For 9 crystals that contain sodium, mean nearest-neighbour distance, density and effective electron mass were computed using PBE in SIESTA 5.4.2, and the results are collected below.

```
crystal     structure  mean nearest-neighbour distance (Å)  density (g/cm³)  electron mass (mₑ)
NaLi3H4         Pm-3m                               2.1455             1.01               0.384
NaBiSO         I4_1md                               2.4586             5.83               0.403
Na3Ta2NbO9      P-3m1                               2.1521             5.87               0.405
NaZnCO3F        P-6m2                               1.6548             3.37               0.423
Na3AuCl4       I4/mmm                               2.8367             3.68               0.426
Na4H3F          Pm-3m                               2.3996             1.71               0.460
Na2SiO3        Cmc2_1                               1.8688             2.54               0.467
Na2TaNbS6          R3                               2.4092             3.88               0.494
NaCoO2           R-3m                               2.0551             4.87               1.160
```

Of all entries, NaCoO2 has the largest effective electron mass (1.160 mₑ) and NaLi3H4 the smallest (0.384 mₑ). Within this set, the mean nearest-neighbour distance cannot be read off from the effective electron mass. Compare NaZnCO3F and Na3AuCl4. Their effective electron masses almost match (0.423 mₑ, 0.426 mₑ), while their mean nearest-neighbour distances differ clearly (1.6548 Å, 2.8367 Å).